### Calculated volume per atom, density of states near the Fermi level, density and formation energy across crystals that contain tungsten

Calculations with LDA in VASP supply the volume per atom, density of states near the Fermi level, density and formation energy of 6 crystals that contain tungsten, which the following table sets side by side.

| crystal | volume per atom (Å³) | DOS within 0.2 eV of the Fermi level (states/eV per atom) | density (g/cm³) | formation energy (eV/atom) |
|---|---|---|---|---|
| AgPtW3Mo3 (Pmmm) | 15.11 | 0.65 | 15.7 | 0.1756 |
| TaWN2 (P3m1) | 12.09 | 0.74 | 13.5 | -0.7037 |
| CoWSi (P3_112) | 12.45 | 0.78 | 12.0 | -0.1688 |
| K2WCl6 (Fm-3m) | 23.14 | 0.91 | 3.8 | -1.5318 |
| CoWAs (P4/nmm) | 13.04 | 0.96 | 13.5 | 0.0185 |
| TaCo2W2 (I4/mmm) | 13.57 | 1.06 | 16.3 | 0.0429 |

Where the formation energy is higher, the density tends to be higher too. With a formation energy of 0.1756 eV/atom, AgPtW3Mo3 outranks TaCo2W2 at 0.0429 eV/atom. Its density, however, comes out lower: 15.7 g/cm³ for AgPtW3Mo3 against 16.3 g/cm³ for TaCo2W2. The density ranges from 3.8 g/cm³ for K2WCl6 up to 16.3 g/cm³ for TaCo2W2.